# Transverse speed of sound, mean nearest-neighbour distance and formation energy for a set of crystals that contain strontium

I calculated the transverse speed of sound, mean nearest-neighbour distance and formation energy of 8 crystals that contain strontium with PET-OMat-S in UPET, and the results are in the table below. The mean atomic mass column does not come from the calculations but from the chemical formula.

| crystal | structure | transverse speed of sound (km/s) | mean atomic mass (u) | mean nearest-neighbour distance (Å) | formation energy (eV/atom) |
|---|---|---|---|---|---|
| Ba3SrSi8 | R32 | 2.5 | 60 | 2.75 | -0.312 |
| SrEuSiGe3 | Imm2 | 2.0 | 81 | 2.71 | -0.477 |
| SrTiNi2P2 | R3m | 2.9 | 52 | 2.40 | -0.736 |
| SrGaSi | Pmna | 2.6 | 62 | 2.70 | -0.416 |
| SrLiAl3P4 | P-43m | 2.2 | 33 | 2.43 | -0.579 |
| SrSbH | R3m | 1.8 | 70 | 2.15 | -0.544 |
| Ba3SrPb4 | Cm | 1.4 | 166 | 3.41 | -0.577 |
| SrZnGaPt | R3m | 1.7 | 104 | 2.74 | -0.631 |

Looking down the columns, the crystals with the higher mean atomic mass usually have the lower transverse speed of sound. Compare SrGaSi and SrLiAl3P4: the mean atomic mass is higher for SrGaSi (62 u, against 33 u), but the transverse speed of sound is higher (2.6 km/s, against 2.2 km/s). The lowest transverse speed of sound belongs to Ba3SrPb4, at 1.4 km/s. The highest belongs to SrTiNi2P2, at 2.9 km/s.

Calculations of this kind don't show whether all of these crystals can be made, and some of them exist only on paper.